The table below lists the density, volume per atom and band gap of 10 crystals that contain hydrogen, calculated with LDA in Quantum ESPRESSO 7.5. Unlike the other columns, the mean atomic mass is not calculated but simply read off from the formula.

| crystal | density (g/cm³) | mean atomic mass (u) | volume per atom (Å³) | band gap (eV) |
|---|---|---|---|---|
| CsSrH3 (cubic perovskite) | 3.529 | 44.7 | 21.04 | 2.3 |
| CaGaSiH (P3m1) | 3.651 | 34.7 | 15.79 | 0.0 |
| SrHCl (P4/nmm) | 3.824 | 41.4 | 17.96 | 3.5 |
| SrHBr (P4/nmm) | 4.694 | 56.2 | 19.88 | 3.2 |
| FeHO2 (Cmcm) | 5.046 | 22.2 | 7.31 | 0.0 |
| SrGaGeH (P3m1) | 5.386 | 57.7 | 17.80 | 0.3 |
| SnH2 (I4/mmm) | 5.662 | 40.2 | 11.80 | 0.0 |
| InHO2 (Pmn2_1) | 6.451 | 37.0 | 9.51 | 2.2 |
| LiPbH3 (cubic perovskite) | 7.180 | 43.4 | 10.05 | 0.0 |
| Cd2HgH6 (Immm) | 7.187 | 47.9 | 11.08 | 0.0 |

On the whole, crystals with a larger volume per atom tend to have a lower density, although the trend is not without exceptions. The tendency does not hold for Cd2HgH6 and FeHO2. With a larger volume per atom (11.08 Å³ against 7.31 Å³), Cd2HgH6 still has a higher density (7.187 g/cm³ against 5.046 g/cm³). One might expect Cd2HgH6, with its larger volume per atom, to be less dense than FeHO2. It is denser because its mean atomic mass is 47.9 u, compared with 22.2 u for FeHO2, and density is simply this mass divided by the volume per atom. Another case of this kind is SrHBr set beside CaGaSiH: the volume per atom of SrHBr is larger (19.88 Å³ versus 15.79 Å³), whereas its density is higher, 4.694 g/cm³ against 3.651 g/cm³ for CaGaSiH. The higher density of SrHBr compared with CaGaSiH comes entirely from its heavier atoms, with a mean atomic mass of 56.2 u against 34.7 u. This more than makes up for the larger volume per atom of SrHBr, as density is mean atomic mass over volume per atom. The crystals SrHCl and SrGaGeH have nearly the same volume per atom, 17.96 Å³ and 17.80 Å³, yet their density differs clearly, at 3.824 g/cm³ for SrHCl and 5.386 g/cm³ for SrGaGeH. The density ranges from 3.529 g/cm³ for CsSrH3 up to 7.187 g/cm³ for Cd2HgH6. The band gaps obtained with LDA generally fall below the measured ones. Calculations with LDA usually give slightly too small volumes and hence slightly too high densities.